Crystals that contain arsenic, with calculated band gaps

This table gives the band gaps of 9 crystals that contain arsenic. The values come from PBE calculations run in SIESTA 5.4.2. These calculations start from structures relaxed with PBEsol. The mean atomic mass follows directly from the formula of each crystal.

```
crystal              mean atomic mass (u)  band gap (eV)
Al5GaSbAs5 (Pm)                        58            0.9
ZrZn4As2N2 (P4/mmm)                    59            0.0
Ga4InAs2P3 (R3m)                       64            0.9
TaAs2 (I4/mmm)                        110            0.0
In2AsP (P3m1)                          84            0.2
Al2In2As3P (R3m)                       67            0.7
Al2AsP (F-43m)                         40            1.4
InAs (wurtzite)                        95            0.0
Mg3AsP (P-42m)                         36            0.8
```

Al5GaSbAs5 and ZrZn4As2N2 agree closely in mean atomic mass, with 58 u and 59 u. They differ clearly in band gap, with 0.9 eV and 0.0 eV. As a rule, a higher mean atomic mass comes with a smaller band gap. The trend is clear but not strict. In2AsP and ZrZn4As2N2 form an exception. The mean atomic mass of In2AsP is 84 u, against 59 u for ZrZn4As2N2. The band gap of In2AsP is 0.2 eV, which is larger than the 0.0 eV of ZrZn4As2N2.

PBE usually gives band gaps below the measured values.